**Computed lattice parameter a and bulk modulus for crystals of space group Pmm2**

Here are 11 crystals of space group Pmm2. Their lattice parameter a and bulk modulus were calculated with PBE+D3(BJ) in VASP. The mean atomic mass column is taken from the formula, not calculated.

```
crystal,mean atomic mass (u),a (Å),bulk modulus (GPa)
MgSn5O6,59.5,3.81,37.43
Zr2BrN2Cl,54.3,3.57,41.06
In2BrClO2,62.8,3.61,32.77
WMo3S8,60.7,3.15,63.46
ZnCdI2Br2,98.6,4.11,15.13
ZnSn3O4,60.7,3.82,30.70
W3MoTe2Se6,114.7,3.34,54.03
MgCdI2Br2,91.7,4.22,13.79
Ti2IBrN2,55.1,3.42,46.59
Al2Se2BrCl,54.5,3.53,30.01
SrHgPBr,99.8,4.54,24.35
```

The highest bulk modulus belongs to WMo3S8 (63.46 GPa) and the lowest to MgCdI2Br2 (13.79 GPa). The lattice parameter a and the bulk modulus tend to move in opposite directions: larger lattice parameter a, lower bulk modulus. MgSn5O6 breaks the pattern relative to Al2Se2BrCl, with a larger lattice parameter a (3.81 Å vs 3.53 Å) but a higher bulk modulus (37.43 GPa vs 30.01 GPa).